## Computed effective electron mass, volume per atom and shear modulus for a set of crystals of four elements

The table holds effective electron mass, volume per atom and shear modulus for 15 crystals of four elements. The values come from optB88-vdW calculations run in CP2K. The formula alone determines the mean atomic mass given in the table.

| crystal | structure | electron mass (mₑ) | volume per atom (Å³) | shear modulus (GPa) | mean atomic mass (u) |
|---|---|---|---|---|---|
| CsRbICl | P4mm | 0.379 | 47.452 | 5.1 | 95.2 |
| CsSnI2Cl | P4/mmm | 0.118 | 44.734 | 8.7 | 108.2 |
| CsSnICl2 | P4/mmm | 0.117 | 40.157 | 9.0 | 89.9 |
| CuBiTeCl2 | Cmcm | 0.321 | 26.690 | 12.4 | 94.2 |
| Pb4TeSeS2 | Pm | 0.330 | 31.969 | 14.3 | 137.4 |
| SnBiSbTe4 | R3m | 0.126 | 35.422 | 19.6 | 137.1 |
| BiSbTeSe2 | R3m | 0.119 | 31.327 | 20.4 | 123.3 |
| Zn3HgSeS3 | P3m1 | 0.089 | 22.781 | 22.8 | 71.5 |
| WMoTe2Se2 | P-6m2 | 0.470 | 24.005 | 27.9 | 115.5 |
| AlInAsP | P3m1 | 0.063 | 25.002 | 33.4 | 61.9 |
| Al6Sb3As2P | Cm | 0.111 | 26.287 | 35.6 | 59.0 |
| AlGa2As2P | I-4m2 | 0.062 | 22.870 | 43.4 | 57.9 |
| Ca6BiSbN2 | Fm-3m | 0.145 | 23.334 | 49.4 | 59.9 |
| Al3BAs2P2 | P3m1 | 0.140 | 19.907 | 50.2 | 37.9 |
| Ag2AsPN4 | I-4 | 0.270 | 12.330 | 56.8 | 47.2 |

Where the shear modulus is higher, the volume per atom is mostly smaller. The tendency fails for Al6Sb3As2P and Zn3HgSeS3. Although Al6Sb3As2P has the higher shear modulus (35.6 GPa against 22.8 GPa), its volume per atom is larger (26.287 Å³ against 22.781 Å³).

Shear modulus ranges from 5.1 GPa for CsRbICl to 56.8 GPa for Ag2AsPN4. For the 4 crystals that contain chlorine, the mean shear modulus is 8.8 GPa, against 34.0 GPa for the others.